# Arsenic-doped crystals, distance to the site's neighbours and change in volume per atom

This table holds calculated distance to the site's neighbours and change in volume per atom for 11 arsenic-doped crystals. The method was PBE, and the program was GPAW.

```
crystal,crystal structure,defect,mean distance to neighbours (Å),change in volume (%)
Si,Ia-3,"As-doped, cell of 32 atoms",2.460,0.2
Si7Ge9,P3m1,"As-doped, cell of 48 atoms",2.506,0.6
Ge,P6_3/mmc,"As-doped, cell of 32 atoms",2.559,0.8
SiGe7,P3m1,"As-doped, cell of 32 atoms",2.565,1.2
GeSn,wurtzite,"As-doped, cell of 48 atoms",2.742,0.4
InP,zinc blende,"As-doped, cell of 32 atoms",2.645,0.7
SiGe2,Pm,"As-doped, cell of 24 atoms",2.505,1.0
Si13Ge,R3m,"As-doped, cell of 42 atoms",2.456,0.1
SiGe,Pmm2,"As-doped, cell of 32 atoms",2.474,0.1
Si3Ge5,P3m1,"As-doped, cell of 32 atoms",2.505,0.5
Ti4GeC3,P-43m,"As-doped, cell of 32 atoms",2.434,0.0
```

As a rule, though not in every case, the crystals with a larger distance to the site's neighbours also have a larger change in volume per atom. The tendency fails for As-doped GeSn and As-doped SiGe2: distance to the site's neighbours 2.742 Å against 2.505 Å, change in volume per atom 0.4 % against 1.0 %. The crystal with the larger distance to the site's neighbours, As-doped GeSn, has the smaller change in volume per atom. Of all entries, As-doped SiGe7 has the largest change in volume per atom (1.2 %) and As-doped Ti4GeC3 the smallest (0.0 %).